Calculated volume per atom and elastic constant C13 across crystals of three elements

For 7 crystals of three elements, we calculated volume per atom and elastic constant C13 with PBE as implemented in the unnamed plane-wave code, and the results are collected below.

| crystal | volume per atom (Å³) | C13 (GPa) |
|---|---|---|
| MgCuP (P-62m) | 14.90 | 51.49 |
| MgHfO3 (P4/mbm) | 12.52 | 81.93 |
| CuPtSn2 (P-3m1) | 20.18 | 69.54 |
| Al4CoAg (R-3m) | 17.05 | 74.79 |
| Sc3In2N5 (I4/mmm) | 12.12 | 119.59 |
| YAl2N3 (P-3m1) | 10.53 | 80.18 |
| Al4P2S3 (P-6m2) | 19.06 | 38.76 |

Looking at the volume per atom, CuPtSn2 sits at the top with 20.18 Å³, while YAl2N3 is at the bottom with 10.53 Å³. On the whole, a crystal with a higher elastic constant C13 usually has a smaller volume per atom. The tendency does not hold for MgHfO3 and YAl2N3. The elastic constant C13 is 81.93 GPa for MgHfO3 and 80.18 GPa for YAl2N3, while the volume per atom is 12.52 Å³ and 10.53 Å³ respectively, so the volume per atom of MgHfO3 is larger.